# Crystals of three elements and their c-axis product of resistivity and mean free path and minimum optical phonon frequency

Below, 6 crystals of three elements are compared by their c-axis product of resistivity and mean free path and minimum optical phonon frequency. Every entry is a calculated result, obtained with PBE in VASP 6.6.1.

| crystal | structure | c-axis product of resistivity and mean free path (×10⁻¹⁶ Ω m²) | min. optical phonon at Γ (cm⁻¹) |
|---|---|---|---|
| CaCuSe2 | P4/mmm | 711.0 | -36.99 |
| LaIrGe3 | I4mm | 18.2 | 87.65 |
| TaNbC2 | R-3m | 9.0 | 94.59 |
| ZrTaGe2 | R-3m | 14.6 | 119.69 |
| Hf2TiC3 | P-3m1 | 24.0 | 120.21 |
| HfTi2C3 | P-3m1 | 22.3 | 159.72 |

The c-axis product of resistivity and mean free path and the minimum optical phonon frequency appear to vary independently of each other within this set.

Negative entries in the phonon table are to be read as imaginary frequencies. An imaginary frequency means that the structure cannot remain stable in this form.